## Comparison of volume per atom, band gap and formation energy across crystals of space group P-3m1 that contain oxygen

The table below lists the volume per atom, band gap and formation energy of 13 crystals of space group P-3m1 that contain oxygen, all calculated with LDA in SIESTA.

```
crystal     volume per atom (Å³)  band gap (eV)  formation energy (eV/atom)
Ba3CaTa2O9                 14.08           3.19                      −3.595
Ba3Ta2PbO9                 15.28           2.51                      −3.195
Al2GaInO6                  10.03           2.78                      −2.725
CaLi2SiO4                  10.63           0.00                      −2.555
Li2MgO2                     8.19           5.28                      −2.525
W2MoO9                     13.52           0.15                      −2.421
ReW2O9                     13.35           0.00                      −2.376
CaLi2SnO4                  12.57           0.00                      −2.304
In2Ge2O5                   12.95           0.21                      −1.468
GaCu2BiO4                  13.40           0.75                      −1.168
GaAg2BiO4                  14.31           0.65                      −1.112
GaAu2BiO4                  14.10           0.40                      −1.030
Li2Ag4O3                   11.89           0.00                      −0.698
```

In this set, Li2MgO2 has the smallest volume per atom, at 8.19 Å³, and Ba3Ta2PbO9 the largest volume per atom, at 15.28 Å³. We see no consistent pattern between the band gap and the volume per atom among these entries. As is usual with LDA, the calculated band gaps are likely to be smaller than the measured values.